The following table holds the lattice parameter c, volume per atom and elastic constant C12 of 6 crystals of space group P31m that contain carbon. All values come from calculations with PET-OMAD-S in UPET.

| crystal | c (Å) | volume per atom (Å³) | C12 (GPa) |
|---|---|---|---|
| NbV5C3 | 4.59 | 11.1 | 114.3 |
| Ti5NbC3 | 4.89 | 13.1 | 71.1 |
| Ta5NbC3 | 4.91 | 13.6 | 111.2 |
| TaVCN | 5.52 | 9.8 | 152.6 |
| TaWCN | 5.72 | 10.5 | 198.1 |
| TaNbCN | 5.73 | 11.0 | 165.6 |

The lattice parameter c and the elastic constant C12 tend to move together: where the lattice parameter c is larger, the elastic constant C12 is usually higher too. Ti5NbC3 departs from this tendency. Its lattice parameter c is larger than that of NbV5C3 (4.89 Å against 4.59 Å), but its elastic constant C12 is lower (71.1 GPa against 114.3 GPa).